Calculations with SevenNet-l3i5 in SevenNet 0.13.0 supplied the elastic constant C13 and maximum zone-centre phonon frequency without LO shift of the 6 crystals that contain selenium shown in the table.

| crystal | C13 (GPa) | max. phonon at Γ, no LO shift (cm⁻¹) |
|---|---|---|
| Nd2Ti2SeO5 (P4/mmm) | 60.7 | 645.82 |
| AlAg2BSe4 (I-4) | 48.6 | 563.96 |
| Zr5Se4 (I4/m) | 47.5 | 206.09 |
| AlInSe3 (P6_3/mmc) | 37.8 | 326.76 |
| Mg6Se5S (R3) | 31.2 | 304.36 |
| GaCdSbSe (R3m) | 24.7 | 194.97 |

Crystals with a higher maximum zone-centre phonon frequency without LO shift generally have a higher elastic constant C13 as well. Take AlInSe3 and Zr5Se4. The maximum zone-centre phonon frequency without LO shift of AlInSe3 is higher, 326.76 cm⁻¹ against 206.09 cm⁻¹, but its elastic constant C13, 37.8 GPa, is lower than that of Zr5Se4, 47.5 GPa.